For 11 crystals of three elements we tabulate the effective hole mass and minimum direct gap. These are computed results, obtained with optB88-vdW using SIESTA. Structural relaxation was carried out earlier with r2SCAN+D3(BJ) and not repeated for these calculations. Bear in mind that the mean atomic mass is a property of the formula alone and not an output of the calculations.

| crystal | structure | hole mass (mₑ) | mean atomic mass (u) | minimum direct gap (eV) |
|---|---|---|---|---|
| B2PN | Amm2 | 0.5 | 16.7 | 1.374 |
| MgSn5O6 | P4mm | 1.5 | 59.5 | 1.472 |
| HfSeS | C2/m | 0.3 | 96.5 | 0.850 |
| PtSn2S6 | C2/m | 0.6 | 69.4 | 1.507 |
| Mo2SeS3 | P2_1/m | 0.8 | 61.2 | 1.448 |
| Sn2Se3S | Pc | 1.3 | 84.4 | 0.895 |
| HfSeS | P2_1/m | 0.3 | 96.5 | 0.944 |
| GaInSe2 | P3m1 | 0.2 | 85.6 | 0.521 |
| In3Se2S | Cm | 0.2 | 89.1 | 0.515 |
| ZnSn5O6 | P4mm | 1.4 | 62.9 | 1.341 |
| GaInS2 | P6_3mc | 0.3 | 62.2 | 1.035 |

As a general trend, a crystal with a larger effective hole mass tends to have a larger minimum direct gap too. One case running against this is Sn2Se3S, whose effective hole mass (1.3 mₑ) exceeds that of B2PN (0.5 mₑ) while its minimum direct gap (0.895 eV) is smaller than that of B2PN (1.374 eV). Averaged over the 4 crystals that contain tin, the effective hole mass is 1.2 mₑ. For the remaining crystals it is 0.4 mₑ.